## Calculated formation energy, density and minimum optical phonon frequency for crystals that contain tungsten

This entry lists 6 crystals that contain tungsten together with their formation energy, density and minimum optical phonon frequency, which I obtained from r2SCAN+D3(BJ)-ATM calculations in the unnamed plane-wave code.

| crystal | structure | formation energy (eV/atom) | density (g/cm³) | min. optical phonon at Γ (cm⁻¹) |
|---|---|---|---|---|
| WSe2 | P6_3/mmc | -0.620 | 9.1 | 20.38 |
| WMoSe4 | P-6m2 | -0.688 | 7.9 | 22.04 |
| WMoSe4 | Pmmn | -0.690 | 7.9 | 21.69 |
| WSeS | Pm | -0.804 | 8.4 | 21.43 |
| WMoSe2S2 | P-6m2 | -0.862 | 7.1 | 23.39 |
| WMoS4 | P-6m2 | -1.030 | 6.2 | 26.52 |

As a rule, a higher density goes with a lower minimum optical phonon frequency in this table.